### Mean nearest-neighbour distance, degree of spin polarisation near the Fermi level and net spin moment per atom of crystals that contain titanium, calculated values

The table lists the mean nearest-neighbour distance, degree of spin polarisation near the Fermi level and net spin moment per atom of 8 crystals that contain titanium, calculated with PBE in the unnamed code.

| crystal | mean nearest-neighbour distance (Å) | degree of spin polarisation (%) | net moment per atom (μB) |
|---|---|---|---|
| TiFe2Pd (P4mm) | 2.57 | 58 | 1.08 |
| TiCo2Bi (Heusler) | 2.70 | 64 | 0.46 |
| Ti4Co3Ni (Im-3m) | 2.59 | 14 | 0.27 |
| TiWCN (P3m1) | 2.17 | 17 | 0.21 |
| SrZrTi2O6 (R32) | 2.04 | 62 | 0.18 |
| BaHfTi2O6 (R32) | 2.04 | 59 | 0.17 |
| TiCo4Ge (P-6m2) | 2.39 | 16 | 0.16 |
| LiTiPbH6 (F-43m) | 1.93 | 58 | 0.06 |

As a rule, though not without exception, the crystals with a larger mean nearest-neighbour distance also show a larger net spin moment per atom. The tendency does not hold for TiCo4Ge and SrZrTi2O6. Although TiCo4Ge has a larger mean nearest-neighbour distance (2.39 Å, against 2.04 Å for SrZrTi2O6), its net spin moment per atom of 0.16 μB is smaller than the 0.18 μB of SrZrTi2O6. Of all entries, the mean nearest-neighbour distance is largest for TiCo2Bi, at 2.70 Å, and smallest for LiTiPbH6, at 1.93 Å.